**Point defects in crystals that contain sulfur: calculated maximum atomic spin moment and gap between filled and empty levels**

Here I report calculated maximum atomic spin moment and gap between filled and empty levels for 14 point defects in crystals that contain sulfur. All values come from SCAN calculations carried out in VASP. The geometries come from an earlier relaxation with r2SCAN, not from the method used for the properties.

```
crystal      crystal structure                                      defect  max. spin moment of an atom (μB)  gap between filled and empty levels (eV)
CsLaS2                    R-3m                  As-doped, cell of 28 atoms                              0.34                                      0.40
ZnS                zinc blende                  Si-doped, cell of 32 atoms                              0.36                                      0.00
AlGaS3                      Cm  Al vacancy (4-fold site), cell of 29 atoms                              0.39                                      0.67
Mg2ZnCdS2O2                 Pm                                       25% N                              0.54                                      0.00
HfS2                     I-42d                                      25% Al                              0.30                                      0.99
HgS                     P3_221                  As-doped, cell of 24 atoms                              0.32                                      0.59
MgCdS2                    P3m1                   P-doped, cell of 36 atoms                              0.28                                      0.63
SiS2                     I-42d                  Cu-doped, cell of 24 atoms                              0.16                                      0.00
MgS                   wurtzite                                    4.17% As                              0.33                                      0.79
Rb4TeS                    R-3m  Rb vacancy (4-fold site), cell of 23 atoms                              0.15                                      0.00
Sn2SO3                    R-3m  Sn vacancy (6-fold site), cell of 23 atoms                              0.64                                      0.00
MnS                       R-3m                  Sb-doped, cell of 28 atoms                              4.36                                      0.03
KLaSiS4                 P2_1/m                                    12.5% Cl                              0.19                                      0.83
Mg2SeS                     R3m            H interstitial, cell of 33 atoms                              0.30                                      1.42
```

I find no clear relation between the gap between filled and empty levels and the maximum atomic spin moment in this set. The maximum atomic spin moment ranges from 0.15 μB for the Rb vacancy in Rb4TeS to 4.36 μB for Sb-doped MnS.